We calculated the density, minimum direct gap, effective electron mass and mean nearest-neighbour distance of 15 crystals that contain oxygen at the PBEsol+D3 level with SIESTA. The values are listed in the table below.

\begin{tabular}{lrrrr}
\hline
crystal & density (g/cm³) & minimum direct gap (eV) & electron mass (mₑ) & mean nearest-neighbour distance (Å) \\
\hline
CaSi2O5 (C2/c) & 3.676 & 5.204 & 0.4 & 1.74 \\
SiGe3O8 (Immm) & 5.691 & 1.910 & 0.3 & 1.83 \\
Ga2O3 (C2/m) & 5.908 & 2.143 & 0.2 & 1.87 \\
BaSrO4 (I422) & 5.446 & 2.518 & 0.6 & 1.90 \\
LiIO4 (I4\_1/a) & 4.648 & 1.014 & 0.4 & 1.91 \\
Mg2ZnCdO4 (Pm) & 4.732 & 1.433 & 0.2 & 1.99 \\
Zn2In2O5 (P6\_3/mmc) & 6.291 & 0.854 & 0.1 & 2.01 \\
CaSn2O5 (C2/c) & 5.356 & 1.589 & 0.3 & 2.03 \\
ZnSnO3 (R32) & 6.758 & 1.147 & 0.2 & 2.04 \\
MgSn3O4 (I4mm) & 5.540 & 1.605 & 0.3 & 2.10 \\
CdSnO3 (R-3) & 7.101 & 0.993 & 0.1 & 2.10 \\
CaPb2O5 (C2/c) & 7.269 & 0.461 & 0.2 & 2.13 \\
LiInO2 (R-3m) & 5.905 & 2.479 & 0.3 & 2.21 \\
Ba2BiSbO6 (Fm-3m) & 7.367 & 2.522 & 0.3 & 2.25 \\
Cs2PbO3 (Cmc2\_1) & 6.692 & 1.509 & 0.5 & 2.38 \\
\hline
\end{tabular}

The values of mean nearest-neighbour distance span the interval between 1.74 Å, for CaSi2O5, and 2.38 Å, for Cs2PbO3. There is a broad tendency for the mean nearest-neighbour distance to increase with the density: entries with a higher density mostly show a larger mean nearest-neighbour distance. A comparison of Ga2O3 and CaSn2O5 runs against this tendency. Ga2O3 has the higher density of the two (5.908 g/cm³ against 5.356 g/cm³), while its mean nearest-neighbour distance (1.87 Å) is smaller than that of CaSn2O5 (2.03 Å).